Minimum direct gaps of crystals that contain lanthanum from calculation

Calculations with HSE06@PBE in GPAW 26.7.0 supplied the minimum direct gaps shown here for 9 crystals that contain lanthanum. Relaxation of the structures had been done with PBE ahead of these runs. Only the formula is needed for the mean atomic mass, so it is not a result of the calculations.

```json
[
  {"crystal": "LaTaSi2O8 (I-4m2)", "minimum direct gap (eV)": 5.03, "mean atomic mass (u)": 42.0},
  {"crystal": "LiLaSn2O6 (Fm-3m)", "minimum direct gap (eV)": 3.13, "mean atomic mass (u)": 47.9},
  {"crystal": "La3NbO7 (Cmcm)", "minimum direct gap (eV)": 4.84, "mean atomic mass (u)": 56.5},
  {"crystal": "LaNbSn2O6 (C2/m)", "minimum direct gap (eV)": 3.09, "mean atomic mass (u)": 56.5},
  {"crystal": "CaLiLaHf3O9 (P3m1)", "minimum direct gap (eV)": 5.85, "mean atomic mass (u)": 57.7},
  {"crystal": "KLaHf2O6 (C2/m)", "minimum direct gap (eV)": 5.28, "mean atomic mass (u)": 63.1},
  {"crystal": "BaLiLaHf3O9 (P3m1)", "minimum direct gap (eV)": 5.94, "mean atomic mass (u)": 64.2},
  {"crystal": "LiLaHf3PbO9 (P3m1)", "minimum direct gap (eV)": 6.07, "mean atomic mass (u)": 68.8},
  {"crystal": "LaIO (P4/nmm)", "minimum direct gap (eV)": 5.41, "mean atomic mass (u)": 93.9}
]
```

- Values of minimum direct gap range from 3.09 eV for LaNbSn2O6 up to 6.07 eV for LiLaHf3PbO9.
- Crystals with a larger minimum direct gap mostly have a higher mean atomic mass as well, though not without exceptions.
- LaTaSi2O8 and LaNbSn2O6 run against this tendency: LaTaSi2O8 has the larger minimum direct gap of the two (5.03 eV against 3.09 eV), yet its mean atomic mass is lower (42.0 u against 56.5 u).
- Of the entries, 4 contain hafnium. Their mean minimum direct gap is 5.79 eV, against 4.30 eV for the remainder.